The table lists the lattice parameter a, band gap and formation energy of 9 crystals of space group I-42m that contain oxygen, calculated with PBEsol in CP2K.

```
crystal,a (Å),band gap (eV),formation energy (eV/atom)
Cs3NbO8,7.43,2.8,-1.4753
Rb3TaO8,7.09,3.0,-1.5424
BaZr2PbO6,5.89,3.2,-2.9734
KPb2BiO6,5.87,0.7,-0.8880
NaLaZr2O6,5.68,3.7,-3.2242
NaLaHf2O6,5.63,4.0,-3.3751
NaLaTi2O6,5.42,2.0,-3.1075
ZrHf3O8,5.04,4.5,-3.6495
ZrHf2GeO8,4.98,4.2,-3.1643
```

The largest lattice parameter a in the table belongs to Cs3NbO8, at 7.43 Å, and the smallest lattice parameter a to ZrHf2GeO8, at 4.98 Å. A higher formation energy generally goes with a larger lattice parameter a, although not in every case.

The tendency does not hold for KPb2BiO6 and Rb3TaO8. Although KPb2BiO6 has a higher formation energy, -0.8880 eV/atom compared with -1.5424 eV/atom, its lattice parameter a of 5.87 Å is smaller than the 7.09 Å of Rb3TaO8. The series NaLaTi2O6 5.42 Å, NaLaZr2O6 5.68 Å, NaLaHf2O6 5.63 Å replaces one element by the next one down its group. The lattice parameter a does not follow this order in a single direction.